# Elastic constant C13 and longitudinal speed of sound for a set of crystals that contain strontium

Listed below are 16 crystals that contain strontium. For each, the elastic constant C13 and longitudinal speed of sound were obtained by calculation with PBE in the unnamed plane-wave code.

\begin{tabular}{lrr}
\hline
crystal & C13 (GPa) & longitudinal speed of sound (km/s) \\
\hline
BaSr2MgGe2O8 (P-3m1) & 40 & 5.6 \\
Sr3MgNb2O9 (P-3m1) & 79 & 6.8 \\
SrPbCl4 (R-3m) & 30 & 3.5 \\
SrCaSn2O6 (P4/mmm) & 76 & 6.8 \\
Sr2GaSbO6 (P4/mmm) & 79 & 6.6 \\
Sr3LiNbO6 (R-3c) & 43 & 5.7 \\
SrCeO3 (P3m1) & 62 & 4.8 \\
Sr2MgNb2PbO9 (P-3m1) & 81 & 6.2 \\
Sr3LiSbO6 (R-3c) & 40 & 5.4 \\
BaSrGe2O6 (P4/mmm) & 94 & 6.7 \\
BaSrPb2O6 (P4/mmm) & 48 & 4.8 \\
Sr3GaN3 (P6\_3/m) & 40 & 4.9 \\
SrLiN (P4\_2/mmc) & 29 & 5.3 \\
Sr4Hf3O10 (I4/mmm) & 71 & 6.0 \\
Sr3LiTaO6 (R-3c) & 42 & 5.2 \\
SrCaTa2O6 (P4/mmm) & 87 & 6.1 \\
\hline
\end{tabular}

With respect to the elastic constant C13, the extremes are BaSrGe2O6 at 94 GPa and SrLiN at 29 GPa. Crystals with a higher elastic constant C13 tend to have a higher longitudinal speed of sound as well.

Of SrCeO3 and BaSr2MgGe2O8, it is SrCeO3 that has the higher elastic constant C13 (62 GPa, against 40 GPa for BaSr2MgGe2O8). Its longitudinal speed of sound, however, is lower: 4.8 km/s against 5.6 km/s. The 13 crystals that contain oxygen have a mean elastic constant C13 of 65 GPa. For the remaining crystals the mean is 33 GPa.